To get a feel for how such data can be read, we start from a table of 7 crystals of space group Pm-3m. Their volume per atom, density and formation energy were calculated with LDA in GPAW 26.7.0. The mean atomic mass in the table is not a result of the calculations. It follows directly from the chemical formula.

```
crystal,volume per atom (Å³),density (g/cm³),formation energy (eV/atom),mean atomic mass (u)
Ba3PbO,31.006,6.803,-1.548,127
Sc4Sb3As,22.577,5.700,-1.095,78
Mg3PbSe4,22.164,5.582,-0.990,74
Ca3PbO,21.260,5.365,-1.801,69
Ta4P3C,14.339,11.996,-0.311,104
SrCd3O4,13.341,7.606,-1.666,61
HfNb3C4,11.044,9.496,-0.749,63
```

- There is a clear trend between the mean atomic mass and the volume per atom. On the whole, the crystals with a higher mean atomic mass also show a larger volume per atom.
- An exception can be found in Ta4P3C and Mg3PbSe4. With 104 u, Ta4P3C has a higher mean atomic mass than Mg3PbSe4 with 74 u, yet its volume per atom (14.339 Å³) is smaller than the volume per atom of Mg3PbSe4 (22.164 Å³).
- Of all the crystals listed, Ba3PbO has the largest volume per atom (31.006 Å³) and HfNb3C4 the smallest (11.044 Å³).
- The mean volume per atom is 24.810 Å³ for the 3 crystals that contain lead and 15.325 Å³ for the crystals that remain.